## Linear thermal expansion coefficient at 300 K, band gap, Grüneisen parameter and shear modulus of crystals of space group R-3m: calculated values

Below are calculated values of linear thermal expansion coefficient at 300 K, band gap, Grüneisen parameter and shear modulus for 13 crystals of space group R-3m. All calculations used PBEsol in VASP.

```
crystal    linear thermal expansion at 300 K (×10⁻⁶/K)  band gap (eV)  Grüneisen parameter at 300 K  shear modulus (GPa)
Ba2CuClO2                                           12           2.29                          1.11                   15
MgHf2B6                                              5           0.00                          1.32                  212
ZrHf2B6                                              5           0.00                          1.35                  249
KYTe2                                               18           1.13                          1.37                   18
BaSiF6                                              19           7.64                          1.41                   28
RbLaO2                                              14           3.35                          1.45                   37
LuTlTe2                                             18           0.23                          1.54                   23
TiSiN2                                               6           0.00                          1.61                  249
NaTiO2                                              13           0.00                          1.61                   88
TaV2B6                                               6           0.00                          1.61                  232
CaMgO2                                              12           4.32                          1.64                   87
LiYS2                                               21           1.72                          1.65                   33
TlBiS2                                              19           0.16                          1.80                   25
```

Averaged over the 3 crystals that contain boron, the shear modulus is 231 GPa. Over the remaining crystals it is 60 GPa. Sorting by shear modulus shows a tendency: a higher shear modulus is usually paired with a smaller linear thermal expansion coefficient at 300 K. The tendency does not hold for LiYS2 and Ba2CuClO2. Although LiYS2 has the higher shear modulus, 33 GPa against 15 GPa, its linear thermal expansion coefficient at 300 K of 21 ×10⁻⁶/K is larger than the 12 ×10⁻⁶/K of Ba2CuClO2.